## Computed values of work function and surface energy, films with (001) faces

Listed below are the work function and surface energy of 7 films with (001) faces, as calculated with PBE in Quantum ESPRESSO 7.5.

```
crystal        crystal structure    film  work function (eV)  surface energy (J/m²)
TiPtSi(001)                 Pnma  11.1 Å                 4.2                    2.3
VW2Si6(001)                 Fmmm  13.6 Å                 4.3                    2.3
Zr2HfCN2(001)               Immm  14.7 Å                 2.5                    2.3
HfC(001)               rock salt  13.9 Å                 4.1                    1.7
AlAg(001)               I4_1/amd   8.4 Å                 4.5                    1.0
CoIrSi2(001)                P2_1  13.9 Å                 4.6                    1.5
Sn(001)                 I4_1/amd  11.3 Å                 4.1                    0.4
```

The surface energy does not follow the work function in any clear way in this set. Averaged over the 3 crystals that contain silicon, the surface energy is 2.0 J/m². For the remaining crystals the mean is 1.3 J/m².